Formation energy, density of states near the Fermi level, density and mean nearest-neighbour distance of crystals of three elements

Calculations with rev-vdW-DF2 in VASP 6.6.1 gave the formation energy, density of states near the Fermi level, density and mean nearest-neighbour distance of the 15 crystals of three elements listed here.

| crystal | formation energy (eV/atom) | DOS within 0.2 eV of the Fermi level (states/eV per atom) | density (g/cm³) | mean nearest-neighbour distance (Å) |
|---|---|---|---|---|
| MoSbI (P-6m2) | 0.1782 | 1.1 | 7.89 | 2.7918 |
| TiReTe4 (P-6m2) | -0.2148 | 0.7 | 7.84 | 2.7441 |
| Ga4Te5Se (Cm) | -0.1805 | 0.3 | 6.07 | 2.7278 |
| CoBi2Se4 (R-3m) | -0.2158 | 0.4 | 7.76 | 2.7063 |
| LaAl3Ag (I4mm) | -0.4664 | 0.3 | 5.19 | 2.6995 |
| VAsI (P-6m2) | -0.2138 | 0.7 | 5.28 | 2.6713 |
| HfPtSe4 (P-3m1) | -0.8547 | 0.1 | 8.22 | 2.6017 |
| MnPTe3 (R-3) | 0.0104 | 0.8 | 6.33 | 2.5225 |
| Sc2GaC (P6_3/mmc) | -0.6043 | 0.7 | 4.17 | 2.4678 |
| TaWS4 (Pm) | -1.0765 | 0.4 | 7.39 | 2.4312 |
| PdPtS2 (R3m) | -0.2830 | 0.6 | 8.62 | 2.3271 |
| Ti3AlC (Pm-3m) | -0.6375 | 0.6 | 4.21 | 2.2533 |
| Ti3VC4 (Pm-3m) | -0.8336 | 0.3 | 5.16 | 2.1369 |
| ZnSnO2 (P-6m2) | -1.2080 | 0.2 | 5.15 | 2.0453 |
| CaSiN2 (P-6m2) | 0.6575 | 0.8 | 2.11 | 2.0274 |

A higher formation energy generally went together with a higher density of states near the Fermi level. Ga4Te5Se and Sc2GaC did not follow this tendency. Ga4Te5Se had the higher formation energy of the two (-0.1805 eV/atom against -0.6043 eV/atom), but its density of states near the Fermi level of 0.3 states/eV per atom was lower than the 0.7 states/eV per atom of Sc2GaC. CaSiN2 had the highest formation energy in the table (0.6575 eV/atom), and ZnSnO2 had the lowest formation energy (-1.2080 eV/atom).